**Longitudinal speed of sound, estimated Vickers hardness and density of crystals that contain aluminium**

The following table brings together 18 crystals that contain aluminium, with longitudinal speed of sound, estimated Vickers hardness and density for each, as calculated with r2SCAN in the program VASP.

```
crystal       structure  longitudinal speed of sound (km/s)  estimated Vickers hardness (GPa)  density (g/cm³)
Ga3AlN4           P-43m                               8.083                                17              5.4
AlIn2Sb3          I-4m2                               4.002                                 4              5.2
AlGaInSb3        P6_3mc                               4.130                                 4              5.1
AlGa2Sb3         C222_1                               4.430                                 5              5.1
AlGa3SbAs3          R3m                               4.993                                 6              5.0
Al2InSb3           P3m1                               4.364                                 4              4.7
AlGaIn2As2P2       Fmm2                               5.180                                 6              4.6
AlB2As3            Imm2                               6.992                                13              4.6
Al3InN4           P-43m                               8.569                                16              4.5
Al2InAs3           Imm2                               5.248                                 6              4.4
AlIn3P4           P-43m                               5.416                                 6              4.2
Al4GaAs3N2        I-4m2                               6.717                                 9              4.2
Al2SbAs             R3m                               5.340                                 6              4.0
Al4SbAs3           Pmm2                               5.690                                 6              3.9
AlGaPN           Pmn2_1                               7.360                                10              3.9
AlInP2             P3m1                               6.020                                 6              3.7
Al4As3P           P-43m                               6.482                                 7              3.4
GaAlP2              R3m                               7.108                                 8              3.2
```

The highest longitudinal speed of sound in the table belongs to Al3InN4, at 8.569 km/s, while AlIn2Sb3 sits at the other end with 4.002 km/s. Broadly speaking, a higher longitudinal speed of sound goes hand in hand with a higher estimated Vickers hardness in this table. Not every crystal follows suit. Although Al3InN4 exceeds Ga3AlN4 in longitudinal speed of sound, with 8.569 km/s against 8.083 km/s, its estimated Vickers hardness of 16 GPa is lower than that of Ga3AlN4, which is 17 GPa. Averaged over the 4 crystals that contain nitrogen, the longitudinal speed of sound comes to 7.682 km/s. The remaining crystals average 5.385 km/s. Calculations of this kind cannot tell whether all of these crystals can actually be made, and some of them exist only on paper.